Screening of vanadium vacancies by maximum shift of a host atom, outward shift of the neighbours and defect formation energy

Here are 7 vanadium vacancies with their maximum shift of a host atom, outward shift of the neighbours and defect formation energy. Every value was computed with LDA, and the runs were done in VASP.

```
crystal   crystal structure                       defect  max. shift of a host atom (Å)  mean outward shift of neighbours (Å)  defect formation energy (eV)
VAlPb2O6               Amm2  V vacancy, cell of 39 atoms                           0.78                                  0.28                         11.13
TaNbVC3                P3m1  V vacancy, cell of 23 atoms                           0.10                                  0.04                          5.00
VMn               CsCl type  V vacancy, cell of 31 atoms                           0.07                                  0.01                          3.37
TiVSi4                 P2/c  V vacancy, cell of 23 atoms                           0.12                                 -0.03                          3.31
KSc3VP4               P-43m  V vacancy, cell of 35 atoms                           0.17                                  0.12                          1.35
VW2N3                   R32  V vacancy, cell of 23 atoms                           0.08                                  0.07                          0.71
VO2                P4_2/mnm  V vacancy, cell of 23 atoms                           0.27                                  0.10                         -2.93
```

Sorting the table by maximum shift of a host atom shows that the outward shift of the neighbours mostly increases along with it, in the sense that a larger maximum shift of a host atom tends to go with a larger outward shift of the neighbours. Compare the V vacancy in TiVSi4 with the V vacancy in VW2N3: the maximum shift of a host atom is larger for the V vacancy in TiVSi4 (0.12 Å against 0.08 Å), while the outward shift of the neighbours is smaller (-0.03 Å against 0.07 Å). At the top of the range, the maximum shift of a host atom of the V vacancy in VAlPb2O6 is largest, at 0.78 Å. At the bottom sits the V vacancy in VMn, with 0.07 Å.

We consider neutral defects only, with energies given for atoms exchanged with the pure elements.